The table below gives the band gaps of 8 crystals of space group P-1, calculated with PBEsol in GPAW 26.7.0. Before these calculations, the structures were relaxed with PBE. Unlike the other columns, the mean atomic mass is taken from the formula rather than from the calculations.

```
crystal,band gap (eV),mean atomic mass (u)
MgAs2H4O8,3.43,20.4
CaAs2H4O8,3.74,21.5
SrAs2H4O8,3.74,24.6
Cd2B2O5,2.34,36.3
HfSiGe2O8,2.05,40.0
RuP4,1.04,45.0
Y2TaNbO8,2.17,48.3
CoCuAs2P2,0.00,55.7
```

There is a general tendency for the mean atomic mass to be lower where the band gap is larger. For SrAs2H4O8 and MgAs2H4O8 the tendency is reversed. The band gap is 3.74 eV for SrAs2H4O8 and 3.43 eV for MgAs2H4O8, while the mean atomic mass is 24.6 u and 20.4 u, so that the mean atomic mass of SrAs2H4O8 is higher despite its larger band gap. Averaged over the 3 crystals that contain hydrogen, the band gap is 3.64 eV. For the remaining crystals it is 1.52 eV.